The change in volume per atom, distance to the site's neighbours and substitution energy of 15 lead-doped crystals that contain nitrogen fill the table below. None of these numbers is measured. UPET 0.3.1 computes them all with PET-OMAD-S.

| crystal | crystal structure | defect | change in volume (%) | mean distance to neighbours (Å) | substitution energy (eV) |
|---|---|---|---|---|---|
| Hf2Ti6CN7 | I4/mmm | Pb-doped, cell of 32 atoms | 4.3 | 2.35 | 8.25 |
| Al3Ga2InN6 | Cm | Pb-doped, cell of 24 atoms | 4.2 | 2.15 | 4.06 |
| HfTiN2 | P4/mmm | Pb-doped, cell of 32 atoms | 4.0 | 2.40 | 7.15 |
| TiNb3N4 | Imm2 | Pb-doped, cell of 32 atoms | 3.4 | 2.42 | 7.08 |
| ZrHfN2 | R-3m | Pb-doped, cell of 28 atoms | 3.2 | 2.46 | 6.60 |
| TaNbN2 | Pmma | Pb-doped, cell of 32 atoms | 2.8 | 2.39 | 6.04 |
| TaNbCN | P3m1 | Pb-doped, cell of 36 atoms | 2.7 | 2.41 | 7.18 |
| TiNbCN | P4/mmm | Pb-doped, cell of 32 atoms | 2.6 | 2.27 | 7.63 |
| Al2Ga4P5N | C2 | Pb-doped, cell of 36 atoms | 2.2 | 2.36 | 2.62 |
| ScInN2 | P4/mmm | Pb-doped, cell of 32 atoms | 1.9 | 2.37 | 6.24 |
| Sc3InN4 | R-3m | Pb-doped, cell of 32 atoms | 1.1 | 2.34 | 2.30 |
| Sc2Al2InN5 | R3m | Pb-doped, cell of 40 atoms | 1.0 | 2.32 | 2.47 |
| AlIn5N6 | P3m1 | Pb-doped, cell of 36 atoms | 0.8 | 2.19 | 1.77 |
| GaInN2 | P-4m2 | Pb-doped, −0.5% biaxial strain in the (001) plane, cell of 32 atoms | 0.6 | 2.18 | 1.84 |
| ZrTiInN | P-6m2 | Pb-doped, cell of 32 atoms | 0.4 | 3.08 | 0.38 |

Crystals with a higher substitution energy mostly have a larger change in volume per atom as well. Compare Pb-doped TiNbCN with Pb-doped Al3Ga2InN6. The substitution energy is higher for Pb-doped TiNbCN, 7.63 eV against 4.06 eV, and still the change in volume per atom of Pb-doped TiNbCN is smaller: 2.6 % against 4.2 %.

The 3 crystals that contain hafnium have a mean change in volume per atom of 3.8 %, while the others average 2.0 %. The change in volume per atom ranges from 0.4 % for Pb-doped ZrTiInN up to 4.3 % for Pb-doped Hf2Ti6CN7. Each defect is neutral, and its energy describes the exchange of atoms with the pure elements.